# Computed electron affinity, band gap and ionisation energy of films that contain aluminium

Listed below are 6 films that contain aluminium. For each, the electron affinity, band gap and ionisation energy were obtained by calculation with WC in PySCF. Structural relaxation preceded the calculations and was carried out with PBEsol.

```
crystal,crystal structure,film,electron affinity (eV),band gap (eV),ionisation energy (eV)
AlInAsP(11-20),P3m1,8.2 Å,3.812,1.625,5.4
AlCuTe2(110),I-42d,8.5 Å,3.893,0.783,4.7
AlP(11-20),wurtzite,7.7 Å,4.102,1.835,5.9
Al2SbP(11-20),R3m,8.2 Å,4.402,0.838,5.2
Al2AsP(11-20),R3m,9.9 Å,4.838,0.766,5.6
Al2S3(0001),R-3c,8.2 Å,4.922,2.378,7.3
```

Of all crystals listed, Al2S3(0001) has the largest band gap (2.378 eV) and Al2AsP(11-20) the smallest (0.766 eV). Crystals with a higher ionisation energy tend to have a larger band gap as well. An exception is Al2AsP(11-20) compared with Al2SbP(11-20). Although Al2AsP(11-20) has the higher ionisation energy, 5.6 eV against 5.2 eV, its band gap of 0.766 eV is smaller than the 0.838 eV of Al2SbP(11-20).